# Computed degree of spin polarisation near the Fermi level, Fermi velocity and net spin moment per atom in crystals that contain copper

For 9 crystals that contain copper, the degree of spin polarisation near the Fermi level, Fermi velocity and net spin moment per atom were calculated with PW91 in GPAW, and the results are collected in the table. Before these calculations, the structures were relaxed with a different method, PBEsol.

```
crystal            degree of spin polarisation (%)  mean Fermi velocity (×10⁵ m/s)  net moment per atom (μB)
AlCoCu2 (P4mm)                               13.35                             3.8                      0.05
Al2CoCu (P4/mmm)                              3.80                             5.0                      0.09
CoCu2Sn (P4mm)                               12.29                             4.1                      0.19
CoCuAg2 (Heusler)                            79.40                             2.0                      0.39
CoCu (CsCl type)                             68.50                             3.3                      0.73
CrCuTeSe (P3m1)                              66.93                             3.3                      0.76
CoCu (WC type)                               64.69                             3.2                      0.76
CoCu (R-3m)                                  62.93                             3.5                      0.77
Co2NiCu (Pmm2)                               68.97                             2.7                      0.96
```

Among these crystals, the degree of spin polarisation near the Fermi level is highest for CoCuAg2 and lowest for Al2CoCu, at 79.40 % and 3.80 % respectively. There is a tendency for the degree of spin polarisation near the Fermi level to be lower where the Fermi velocity is higher. The trend does not hold everywhere. Compared with CoCu (WC type), CoCu (CsCl type) has a higher Fermi velocity (3.3 ×10⁵ m/s against 3.2 ×10⁵ m/s), but its degree of spin polarisation near the Fermi level is higher (68.50 % against 64.69 %).